Crystals that contain antimony: volume per atom, elastic constant C33 and bulk modulus

We calculated the volume per atom, elastic constant C33 and bulk modulus of 13 crystals that contain antimony with PET-OMat-S, using UPET 0.3.1. The results are listed below.

```
crystal     structure  volume per atom (Å³)  C33 (GPa)  bulk modulus (GPa)
Ta2AgSb3        P-4m2                21.233     230.25                 119
VSbC2          P6_3mc                14.319     132.26                 108
Cu2Au2SnSb       I4mm                18.904     132.33                  89
LiLaSb2O7       I-4m2                14.159      74.34                  70
Ga5Sb2As2P        R3m                25.663     113.43                  54
GaIn2SbP2        P3m1                27.593     106.93                  49
GaIn6SbAs6        R3m                29.713      93.83                  48
GaIn2Sb2N        P3m1                26.928      95.12                  46
Al2InSb3         P3m1                32.234      86.94                  45
Ga3In2Sb5         R3m                32.681      78.48                  40
MgSb2C2         P-3m1                18.891       5.69                  31
NaPbSb         P4/nmm                34.633      34.41                  21
Rb3SbSe4        I-42m                48.740      13.08                  12
```

The elastic constant C33 ranges from 5.69 GPa for MgSb2C2 to 230.25 GPa for Ta2AgSb3. There is a tendency for the bulk modulus to be higher when the elastic constant C33 is higher. GaIn2Sb2N and LiLaSb2O7 go against this tendency. GaIn2Sb2N has the higher elastic constant C33 (95.12 GPa against 74.34 GPa), yet its bulk modulus is lower: 46 GPa against 70 GPa.